## Surface energy and mean nearest-neighbour distance of films with (001) faces

SevenNet calculations with SevenNet-0 gave the surface energy and mean nearest-neighbour distance of the 15 films with (001) faces set out in the table.

```
crystal      crystal structure    film  surface energy (J/m²)  mean nearest-neighbour distance (Å)
CsSi(001)                 Cmcm   5.8 Å                   0.38                                3.057
Al(001)                    fcc  10.1 Å                   0.72                                2.849
NbGe2(001)              I4/mmm   4.2 Å                   0.84                                2.747
Ni(001)                    fcc  14.1 Å                   1.95                                2.466
TiSi2(001)                Cmcm   7.2 Å                   1.41                                2.462
PdSi(001)                 Pnma   6.1 Å                   1.04                                2.461
Fe2Ru(001)                Fmmm  18.7 Å                   1.99                                2.432
NiSi(001)                P2_13   9.0 Å                   0.65                                2.313
HfTiN2(001)               Pmmn  18.7 Å                   2.45                                2.151
HfO2(001)               P2_1/c   5.2 Å                   1.15                                1.986
ZnSnO3(001)               C2/m  11.8 Å                   0.55                                1.975
HfTiO4(001)               P2/c   7.7 Å                   1.06                                1.942
IrO2(001)               rutile   4.8 Å                   1.81                                1.898
TiO2(001)                 C2/m  19.0 Å                   0.36                                1.866
SiGeO4(001)             P2_1/c   4.7 Å                   0.60                                1.659
```

The largest mean nearest-neighbour distance in the table belongs to CsSi(001) (3.057 Å), and the smallest to SiGeO4(001) (1.659 Å). As far as this table goes, knowing the mean nearest-neighbour distance of a crystal tells one little about its surface energy. With a mean nearest-neighbour distance of 1.898 Å, IrO2(001) is very near TiO2(001) at 1.866 Å. The surface energy is another matter: 1.81 J/m² against 0.36 J/m².